### Calculated density and volume per atom of crystals that contain zinc

For 12 crystals that contain zinc we have calculated the density and volume per atom with PET-MAD-S 1.6, using UPET, and the results are collected in the following table. Unlike the other columns, the mean atomic mass is not calculated but follows from the formula alone.

\begin{tabular}{lrrrr}
\hline
crystal & structure & mean atomic mass (u) & density (g/cm³) & volume per atom (Å³) \\
\hline
ZnGa & Fmm2 & 67.55 & 6.475 & 17.3 \\
MgZn3HgSe5 & R3m & 81.59 & 5.471 & 24.8 \\
CaZn5 & P6/mmm & 61.16 & 5.957 & 17.0 \\
Mg3Zn3Se2S4 & R3 & 46.27 & 3.454 & 22.2 \\
ZrTaZnPt & P4mm & 133.16 & 12.707 & 17.4 \\
ZnHg2Te3 & Cc & 141.56 & 7.138 & 32.9 \\
Zn4Te3Se & I-42m & 90.41 & 5.566 & 27.0 \\
YZn & CsCl type & 77.14 & 5.639 & 22.7 \\
ZnSiAs2 & I-42d & 60.83 & 4.695 & 21.5 \\
ZnAgF3 & cubic perovskite & 46.05 & 6.051 & 12.6 \\
TiZnO3 & R3c & 32.25 & 5.221 & 10.3 \\
MgZn2O3 & Imm2 & 33.84 & 4.760 & 11.8 \\
\hline
\end{tabular}

The volume per atom spans a range from 10.3 Å³ for TiZnO3 up to 32.9 Å³ for ZnHg2Te3. A larger volume per atom mostly goes together with a higher mean atomic mass in this table, although some crystals depart from this. Mg3Zn3Se2S4 is an exception: its volume per atom is larger than that of ZnGa (22.2 Å³ against 17.3 Å³), yet its mean atomic mass is lower, 46.27 u against 67.55 u. ZnGa and ZrTaZnPt have nearly the same volume per atom, 17.3 Å³ and 17.4 Å³, but clearly different mean atomic mass: 67.55 u for ZnGa and 133.16 u for ZrTaZnPt. It is useful to split the table. The 3 crystals that contain selenium average 24.7 Å³ in volume per atom, while the others average 18.2 Å³.